This table covers 7 films with (001) faces. It shows mean nearest-neighbour distance and surface energy. Each value is an EAM result from LAMMPS.

```
crystal,crystal structure,film,mean nearest-neighbour distance (Å),surface energy (J/m²)
Au(001),bcc,5.0 Å,2.779,0.69
Ag3Au(001),Pmmn,5.0 Å,2.764,1.01
Pt(001),fcc,11.7 Å,2.709,1.65
Ni(001),fcc,14.1 Å,2.487,1.87
NiCu(001),P4/nmm,14.1 Å,2.518,2.24
TaNi3(001),Pmmn,4.5 Å,2.480,2.69
WMo(001),P2_1/m,20.5 Å,2.705,3.12
```

There is a tendency here. Crystals with a higher surface energy mostly show a smaller mean nearest-neighbour distance. WMo(001) goes against this. Its surface energy is higher than that of Ni(001), 3.12 J/m² against 1.87 J/m². Yet its mean nearest-neighbour distance is larger: 2.705 Å against 2.487 Å. Of all the crystals here, Au(001) has the largest mean nearest-neighbour distance. Its value is 2.779 Å. The smallest mean nearest-neighbour distance is that of TaNi3(001), 2.480 Å.